For 12 sheets that contain tellurium, the electron affinity, ionisation energy and minimum direct gap below were calculated with HSE06@PBE in GPAW 26.7.0. Crystal structures come from a prior relaxation with PBE+D3(BJ).

| crystal | form | electron affinity (eV) | ionisation energy (eV) | minimum direct gap (eV) |
|---|---|---|---|---|
| SbAsTe2Se | single layer | 3.91 | 5.0 | 1.2 |
| Bi5SbTe9 | 2 layers | 4.21 | 5.0 | 0.8 |
| GaTe | turned 180°, Te over a hollow | 3.69 | 5.1 | 1.8 |
| Bi2Te2Se | 3 layers | 4.52 | 5.1 | 0.6 |
| InTe | turned 180°, Te over a hollow | 3.75 | 5.2 | 1.5 |
| MoTeS | 4 layers | 4.76 | 5.3 | 1.9 |
| Ga4TeSe2S | 2 layers | 3.58 | 5.6 | 2.1 |
| Bi2TeSe2 | parallel, Se over Bi | 4.49 | 5.8 | 1.3 |
| CaAsTe3 | 2 layers | 4.49 | 5.9 | 1.4 |
| Li2TeO3 | single layer | 1.19 | 6.5 | 5.6 |
| GaTeCl | single layer | 3.96 | 7.0 | 3.3 |
| CdMoTeO6 | single layer | 4.32 | 8.9 | 4.8 |

The minimum direct gap is largest for Li2TeO3 (5.6 eV) and smallest for Bi2Te2Se (0.6 eV). As a rule, a higher ionisation energy goes with a larger minimum direct gap in this table. Compare Bi2TeSe2 and GaTe: the ionisation energy is 5.8 eV against 5.1 eV, the minimum direct gap 1.3 eV against 1.8 eV, so Bi2TeSe2 combines a higher ionisation energy with a minimum direct gap that is smaller. The 3 crystals that contain bismuth have a mean minimum direct gap of 0.9 eV, the others one of 2.6 eV.